## Table of computed Young's modulus, Poisson's ratio and elastic constant C44 for crystals of space group Pm-3

The table lists the Young's modulus, Poisson's ratio and elastic constant C44 of 10 crystals of space group Pm-3. We calculate all values with PBEsol in the unnamed plane-wave code.

```
crystal	Young's modulus (GPa)	Poisson's ratio	C44 (GPa)
V6AlSn	67.7	0.435	14.86
Ti6AlNi	104.1	0.365	27.37
V6SiSn	175.2	0.346	61.16
V6SnSb	181.6	0.336	52.25
AgPtMo6	228.2	0.357	51.64
Ta7Ir	249.4	0.322	79.62
CuPtMo6	296.3	0.320	82.58
V6CoRh	297.2	0.287	95.92
Ta6RhIr	320.2	0.288	93.05
RhIrW6	355.4	0.319	93.82
```

With 0.435, V6AlSn reaches the highest Poisson's ratio of the set. V6CoRh marks the other end with 0.287. The Poisson's ratio and the elastic constant C44 run in opposite directions: where the Poisson's ratio is higher, the elastic constant C44 is usually lower. One exception is V6SiSn: its Poisson's ratio is higher than that of V6SnSb (0.346 against 0.336), yet its elastic constant C44 is higher (61.16 GPa against 52.25 GPa). Averaged over the 3 crystals that contain rhodium, the Poisson's ratio is 0.298. The other crystals give a mean of 0.354.